Calculated values (PBE+SOC, the unnamed code) of the bulk modulus, mean nearest-neighbour distance and shear modulus are listed for 12 crystals of two elements.

```
crystal           bulk modulus (GPa)  mean nearest-neighbour distance (Å)  shear modulus (GPa)
NbN (rock salt)                308.4                                2.211               119.87
NbC (rock salt)                301.7                                2.242               202.51
HfN (rock salt)                264.7                                2.273               155.02
TiC (rock salt)                251.7                                2.166               178.83
HfC (rock salt)                235.1                                2.323               182.65
ScN (rock salt)                199.8                                2.256               156.10
CdSe (wurtzite)                 44.6                                2.681                14.67
TlCl (rock salt)                18.4                                3.257                 6.91
TlBr (rock salt)                16.4                                3.376                 6.42
BaCa3 (Fm-3m)                   14.5                                3.917                 7.64
TlI (rock salt)                 13.8                                3.548                 5.92
BaSr3 (Fm-3m)                   11.0                                4.183                 5.58
```

- The mean nearest-neighbour distance tends to be smaller where the bulk modulus is higher.
- This does not hold for NbC and TiC. The bulk modulus of NbC, 301.7 GPa, exceeds the 251.7 GPa of TiC, but the mean nearest-neighbour distance of NbC is larger: 2.242 Å against 2.166 Å.
- The largest mean nearest-neighbour distance belongs to BaSr3, at 4.183 Å. The smallest belongs to TiC, at 2.166 Å.